Work function and density of states near the Fermi level of films that contain nickel: calculated values

The table lists the work function and density of states near the Fermi level of 10 films that contain nickel. I calculated all values with LDA in CP2K 2026.2. The geometries come from a prior relaxation carried out with PBEsol.

| crystal | crystal structure | film | work function (eV) | DOS within 0.2 eV of the Fermi level (states/eV per atom) |
|---|---|---|---|---|
| NiSi2(311) | – | 15 Å, Si at the surface | 5.011 | 0.209 |
| Al2Ni9Si16(311) | – | 15 Å, Al at the surface | 4.782 | 0.330 |
| Ni2SiGe(100) | Pmn2_1 | 5.0 Å | 4.597 | 0.497 |
| AlNi(110) | CsCl type | 14.2 Å | 4.871 | 0.497 |
| TiNiS2(010) | Imm2 | 16.9 Å | 4.901 | 0.509 |
| CoNiSi2(110) | Pmm2 | 6.5 Å | 5.045 | 0.610 |
| CoNiSiGe(100) | P2_1 | 9.0 Å | 4.750 | 0.614 |
| Al3CoNi2(110) | P4/mmm | 6.0 Å | 4.861 | 0.623 |
| ZrNi4As2(001) | P4_2/mnm | 3.7 Å | 4.721 | 1.021 |
| Ni3Sn(100) | Pmmn | 4.2 Å | 4.896 | 1.480 |

The work function is largest for CoNiSi2(110) (5.045 eV) and smallest for Ni2SiGe(100) (4.597 eV). There is no clear trend linking the work function to the density of states near the Fermi level in these results.